Calculated band gap and ionisation energy for films with (110) faces

Here are calculated values for 8 films with (110) faces, covering band gap and ionisation energy, obtained with HSE03 using VASP. Before these calculations, all structures had been relaxed with PBE.

| crystal | crystal structure | film | band gap (eV) | ionisation energy (eV) |
|---|---|---|---|---|
| GePbSe2(110) | P4/mmm | 11.9 Å | 1.23 | 4.74 |
| GaSb(110) | zinc blende | 17.6 Å | 0.85 | 4.74 |
| InSb(110) | zinc blende | 4.7 Å | 1.50 | 5.11 |
| MgO(110) | rock salt | 4.5 Å | 2.33 | 5.28 |
| AlN(110) | zinc blende | 4.7 Å | 2.51 | 5.84 |
| RbKIBr(110) | P4/mmm | 3.5 Å | 4.66 | 6.20 |
| CsRbClF(110) | P4mm | 9.5 Å | 5.61 | 6.66 |
| BN(110) | zinc blende | 5.1 Å | 3.73 | 7.26 |

Crystals with a higher ionisation energy tend to have a larger band gap as well, though the trend is not strict. The trend breaks for BN(110) relative to RbKIBr(110), where a higher ionisation energy (7.26 eV rather than 6.20 eV) comes with a band gap that is smaller, namely 3.73 eV rather than 4.66 eV.